Crystals of space group P-1: volume per atom and density

For 10 crystals of space group P-1, the volume per atom and density were calculated with PBE. The calculations were done in the unnamed code. The table shows the results. The mean atomic mass is not a calculated result. It follows directly from the chemical formula.

```
crystal	volume per atom (Å³)	mean atomic mass (u)	density (g/cm³)
In	27.4	115	7
MoTe2	27.8	117	7
VAl4N5	8.5	23	4
Si4P	15.9	29	3
Ba	64.5	137	4
AuBi5	32.2	207	11
C2N	6.3	13	3
AlH5	7.2	5	1
TiSi	15.6	38	4
Bi6Te	35.8	197	9
```

Of all crystals in the table, AuBi5 has the highest density, at 11 g/cm³. AlH5 has the lowest density, at 1 g/cm³. In most cases, a higher mean atomic mass goes with a higher density.

One exception can be seen when Ba is compared with In. Ba has the higher mean atomic mass, 137 u against 115 u. But its density is lower, 4 g/cm³ against 7 g/cm³. Density is the mean atomic mass over the volume per atom. For Ba, the mean atomic mass is higher than for In. However, each atom of Ba occupies 64.5 Å³, while each atom of In occupies only 27.4 Å³. This extra room makes Ba the less dense of the two.

With PBE, volumes tend to be slightly too large. The densities then tend to be slightly too small.